**Computed values of formation energy, effective hole mass and band gap for crystals of four elements**

Listed below are 18 crystals of four elements with their formation energy, effective hole mass and band gap, as computed with PBEsol in SIESTA. Unlike the other columns, the mean atomic mass is obtained directly from the formula and not from the calculations.

| crystal | structure | formation energy (eV/atom) | mean atomic mass (u) | hole mass (mₑ) | band gap (eV) |
|---|---|---|---|---|---|
| Y6ScInN8 | R-3m | -1.8570 | 50.3 | 0.633 | 0.297 |
| Zn3Hg3Se2S4 | P3m1 | -0.4385 | 90.3 | 0.158 | 0.375 |
| Ba4NaSb3O | I4/mcm | -1.4493 | 106.0 | 0.673 | 0.594 |
| GaInHgTe4 | I-4 | -0.2752 | 127.9 | 0.146 | 0.729 |
| Al4GaSb4As | Cm | -0.1646 | 74.0 | 0.150 | 0.774 |
| Sc4AlInN6 | C2/m | -1.7498 | 33.8 | 0.473 | 0.861 |
| Mg2HgTe2Se | Imm2 | -0.6687 | 97.2 | 0.281 | 1.159 |
| Cs4GePb3Br12 | Im-3m | -1.5159 | 109.2 | 0.111 | 1.176 |
| Lu3CuTe2S3 | P-62m | -0.9885 | 104.4 | 0.544 | 1.359 |
| ScZn2CuS4 | I-42m | -1.0030 | 45.9 | 1.093 | 1.665 |
| BaAgTeF | P4/nmm | -2.0696 | 97.9 | 0.451 | 1.709 |
| Mg4CdSe4S | Imm2 | -1.1281 | 55.8 | 0.475 | 2.222 |
| Cs4CaPb3Br12 | Im-3m | -1.7326 | 107.6 | 0.262 | 2.309 |
| Y2AlGa3N6 | P1 | -1.2261 | 41.5 | 1.212 | 2.366 |
| LuScAl2O6 | P-6m2 | -2.9441 | 37.0 | 0.880 | 2.561 |
| YScAl2O6 | I-42m | -3.3822 | 28.4 | 1.051 | 3.002 |
| ScZnAlO4 | Imma | -2.9703 | 28.8 | 0.927 | 3.463 |
| ZrCdB2O6 | R-3 | -2.6691 | 32.1 | 1.157 | 4.012 |

Where the mean atomic mass is higher, the effective hole mass is mostly smaller. Contrary to this tendency, the effective hole mass of Ba4NaSb3O (0.673 mₑ) is larger than that of Al4GaSb4As (0.150 mₑ), even though the mean atomic mass of Ba4NaSb3O (106.0 u) is higher than that of Al4GaSb4As (74.0 u). The effective hole mass is largest for Y2AlGa3N6, at 1.212 mₑ, and smallest for Cs4GePb3Br12, at 0.111 mₑ.